Here you find 11 crystals of the CsCl type that contain silicon with their lattice parameter a, Fermi velocity and density, each calculated with PBE in VASP.

<table>
<tr><th>crystal</th><th>a (Å)</th><th>mean Fermi velocity (×10⁵ m/s)</th><th>density (g/cm³)</th></tr>
<tr><td>InSi</td><td>3.4931</td><td>12.95</td><td>5.567</td></tr>
<tr><td>SiPb</td><td>3.6380</td><td>11.94</td><td>8.114</td></tr>
<tr><td>PtSi</td><td>3.0777</td><td>9.17</td><td>12.711</td></tr>
<tr><td>OsSi</td><td>2.9611</td><td>8.75</td><td>13.963</td></tr>
<tr><td>PdSi</td><td>3.0640</td><td>8.60</td><td>7.765</td></tr>
<tr><td>NiSi</td><td>2.8363</td><td>6.78</td><td>6.316</td></tr>
<tr><td>MoSi</td><td>3.0466</td><td>4.42</td><td>7.283</td></tr>
<tr><td>YSi</td><td>3.5352</td><td>4.39</td><td>4.397</td></tr>
<tr><td>MnSi</td><td>2.7961</td><td>3.90</td><td>6.306</td></tr>
<tr><td>CrSi</td><td>2.8847</td><td>3.22</td><td>5.540</td></tr>
<tr><td>FeSi</td><td>2.7596</td><td>2.27</td><td>6.632</td></tr>
</table>

You can see a tendency for the Fermi velocity to be higher where the lattice parameter a is larger. The tendency breaks for YSi and OsSi. With 3.5352 Å against 2.9611 Å, the lattice parameter a of YSi is larger, yet its Fermi velocity (4.39 ×10⁵ m/s) is lower than that of OsSi (8.75 ×10⁵ m/s). Of all entries, SiPb shows the largest lattice parameter a (3.6380 Å) and FeSi the smallest (2.7596 Å).